A look at change in volume per atom and distance to the site's neighbours across point defects in crystals that contain aluminium

This table lists change in volume per atom and distance to the site's neighbours for 17 point defects in crystals that contain aluminium, all calculated with MACE-MPA-0 in MACE.

| crystal | crystal structure | defect | change in volume (%) | mean distance to neighbours (Å) |
|---|---|---|---|---|
| Al2Ga4P3N3 | P3m1 | S-doped, cell of 36 atoms | 0.196 | 2.373 |
| Al3SbAs2 | I-4m2 | Ge-doped, cell of 30 atoms | 0.043 | 2.525 |
| AlFeBi2O6 | R3 | Sc-doped, cell of 40 atoms | 1.117 | 2.122 |
| Al6SbAs5 | P3m1 | Hg-doped, cell of 48 atoms | 1.321 | 2.659 |
| Al6SiGe | P-6m2 | 25% Zn | -0.025 | 2.824 |
| La2YAlO6 | R-3 | 16.7% N | 2.609 | 1.959 |
| GaAlN2 | Cm | 25% Si | -2.087 | 1.803 |
| Al2Ga3Sb5 | R3m | Pb-doped, cell of 30 atoms | 2.003 | 2.925 |
| Al2InSb3 | Cm | Mg-doped, cell of 24 atoms | 1.335 | 2.792 |
| GaAlP2 | R3m | Ni-doped, cell of 28 atoms | -1.593 | 2.228 |
| AlPt | P2_13 | 25% Ga | 0.764 | 2.636 |
| La3AlC | Pm-3m | Sn-doped, cell of 40 atoms | 0.498 | 3.667 |
| Al2Ni3 | P4/mmm | Pd-doped, cell of 40 atoms | 1.042 | 2.682 |
| AlBN2 | Pmc2_1 | Cd-doped, cell of 32 atoms | 4.013 | 2.126 |
| Al10WMo | P312 | Sn-doped, cell of 36 atoms | 1.341 | 2.837 |
| Al2Pt | antifluorite | 12.5% Zn | 0.287 | 2.613 |
| AlGaIn2P4 | R3m | 6.25% Te | 1.623 | 2.781 |

The largest change in volume per atom in the table belongs to Cd-doped AlBN2, at 4.013 %, and the smallest to GaAlN2 with 25% Si, at -2.087 %. There's no obvious trend connecting change in volume per atom with distance to the site's neighbours in these data.